Band gap, effective hole mass and effective electron mass of crystals of three elements

Below are 15 crystals of three elements with their band gap, effective hole mass and effective electron mass. The values come from calculations with revPBE, run in SIESTA. The geometries used here were relaxed with another method, PBE. Mean atomic mass is fixed by the formula. It is not an output of the calculations.

```
crystal	structure	band gap (eV)	mean atomic mass (u)	hole mass (mₑ)	electron mass (mₑ)
TiSiO4	I4_1md	1.54	23	1.69	2.0
ZrHf3O8	P1	3.86	63	2.34	1.6
TiWO5	Pmn2_1	1.16	45	2.40	0.8
Ba2Ta2O7	Fd-3m	0.90	68	1.02	0.8
Sr2Ta2O7	Fd-3m	1.52	59	1.36	0.8
Ca2Ta2O7	Fd-3m	2.23	50	1.68	0.7
CaMnTe2	C2/m	0.91	88	0.40	0.6
Si7SnC8	P3m1	0.91	26	0.60	0.4
MgGeO3	C2/c	2.56	29	2.18	0.4
CsRbI2	R-3m	4.14	118	1.35	0.4
Si7GeC8	P3m1	1.89	23	0.62	0.3
B6Sb5N	P31m	0.46	57	0.32	0.3
Si4SnC5	Imm2	0.91	29	0.58	0.3
Pb5Te4S	I4/mmm	0.58	158	0.13	0.2
LiGaSe2	Ama2	0.49	59	0.65	0.2
```

The effective hole mass is largest for TiWO5 (2.40 mₑ) and smallest for Pb5Te4S (0.13 mₑ). Crystals with a larger effective hole mass mostly have a larger effective electron mass. The tendency does not hold for MgGeO3 and Ba2Ta2O7. The effective hole mass of MgGeO3 is larger (2.18 mₑ, against 1.02 mₑ for Ba2Ta2O7). Its effective electron mass is smaller (0.4 mₑ, against 0.8 mₑ). The 7 crystals that contain oxygen have a mean effective hole mass of 1.81 mₑ. The others have a mean of 0.58 mₑ. Consider Ca2Ta2O7 1.68 mₑ, Sr2Ta2O7 1.36 mₑ, Ba2Ta2O7 1.02 mₑ. One element goes down a group from each crystal to the next. The effective hole mass falls every time. For TiSiO4, the effective hole mass is 1.69 mₑ and the effective electron mass is 2.0 mₑ. For Ca2Ta2O7, they are 1.68 mₑ and 0.7 mₑ. So the effective hole mass matches closely, but the effective electron mass clearly differs.